Calculated maximum shift of a host atom, defect formation energy and outward shift of the neighbours of point defects in crystals that contain nitrogen

Collected here are the maximum shift of a host atom, defect formation energy and outward shift of the neighbours of 10 point defects in crystals that contain nitrogen, as obtained from PET-OMat-S calculations in UPET.

```
crystal    crystal structure                                             defect  max. shift of a host atom (Å)  defect formation energy (eV)  mean outward shift of neighbours (Å)
ScAl2InN4                I-4                Sc-on-In antisite, cell of 32 atoms                          0.068                          -3.2                                 -0.07
Ta4CN                  P-3m1                  N-on-C antisite, cell of 24 atoms                          0.015                          -0.8                                  0.00
Ta2NbN3                  P-6  Nb-on-Ta antisite (3-fold site), cell of 36 atoms                          0.028                           0.1                                  0.03
CrMo3N4                P-3m1                       Cr vacancy, cell of 31 atoms                          0.083                          -0.2                                  0.04
Si3Ge3N8                Imm2          N vacancy (site 3 of 4), cell of 27 atoms                          0.185                           2.2                                  0.05
ZrTiN2                  R-3m                       Zr vacancy, cell of 31 atoms                          0.092                           2.8                                  0.06
ZrHfN2                 P-6m2                       Zr vacancy, cell of 47 atoms                          0.080                           3.8                                  0.08
Zr6HfC2N5                 Cm         Zr vacancy (site 5 of 6), cell of 27 atoms                          0.122                           4.3                                  0.10
GaAlN2                    Cm         Ga vacancy (site 1 of 3), cell of 35 atoms                          0.199                           7.4                                  0.15
Al2GaInN4                I-4                In-on-Ga antisite, cell of 40 atoms                          0.158                           1.2                                  0.16
```

Where the maximum shift of a host atom is larger, the outward shift of the neighbours is mostly larger too. Against this trend, the N vacancy in Si3Ge3N8 has a larger maximum shift of a host atom than the Zr vacancy in ZrHfN2 (0.185 Å and 0.080 Å), but an outward shift of the neighbours that is smaller, 0.05 Å as opposed to 0.08 Å. The Ga vacancy in GaAlN2 has the largest maximum shift of a host atom in the table, 0.199 Å, and the N-on-C antisite in Ta4CN the smallest maximum shift of a host atom, 0.015 Å.

In what follows, defects are neutral, and each energy assumes that atoms are exchanged with the pure elements.